The table below lists 15 crystals that contain ruthenium. For each crystal it gives the formation energy, c-axis Drude plasma energy and basal-plane product of resistivity and mean free path. All values were calculated with PBEsol in the unnamed code.

| crystal | structure | formation energy (eV/atom) | c-axis Drude plasma energy (eV) | basal-plane product of resistivity and mean free path (×10⁻¹⁶ Ω m²) |
|---|---|---|---|---|
| CuRu | WC type | 0.3405 | 5.913 | 4.2 |
| IrRu | P-3m1 | −0.0221 | 7.066 | 4.9 |
| NiIrRu2 | P3m1 | 0.0259 | 6.203 | 5.7 |
| CuAgIrRu | P3m1 | 0.1825 | 5.022 | 5.9 |
| RhRu5 | R32 | 0.0000 | 8.043 | 6.7 |
| TaCo2Ru | P4/mmm | −0.2330 | 5.705 | 7.1 |
| TiIrRuW | P4mm | −0.1834 | 2.849 | 7.7 |
| TaNbRu2 | P4/mmm | −0.2601 | 5.603 | 7.8 |
| RuMoSiC | P3m1 | −0.0226 | 2.978 | 8.3 |
| TiIrRuGe | P4mm | −0.5058 | 2.347 | 9.0 |
| RuMoGe | P-6m2 | −0.1916 | 4.647 | 12.7 |
| Al3Co2Ru | P4/mmm | −0.6161 | 3.651 | 12.8 |
| Al3NiRhRu | P4mm | −0.8249 | 3.858 | 13.8 |
| NbAl2Ru3 | P-3m1 | −0.6323 | 3.466 | 14.8 |
| TiPtRuSi2 | I-4m2 | −0.6706 | 5.311 | 15.2 |

Let us start with the formation energy. CuRu has the highest formation energy in the table, at 0.3405 eV/atom. Al3NiRhRu has the lowest, at −0.8249 eV/atom. Now compare the formation energy with the basal-plane product of resistivity and mean free path. Crystals with a higher formation energy mostly have a smaller basal-plane product of resistivity and mean free path. This is a tendency, not a strict rule. Take RuMoSiC and TaCo2Ru as a counterexample. Their formation energy values are −0.0226 eV/atom and −0.2330 eV/atom. Their basal-plane product of resistivity and mean free path values are 8.3 ×10⁻¹⁶ Ω m² and 7.1 ×10⁻¹⁶ Ω m². So RuMoSiC has the higher formation energy, but its basal-plane product of resistivity and mean free path is larger. The table contains 3 crystals that contain aluminium. For these, the mean formation energy comes to −0.6911 eV/atom. For all others it comes to −0.1284 eV/atom. Keep one limit in mind. These calculations do not show whether all of these crystals can be made. Some are known only on paper.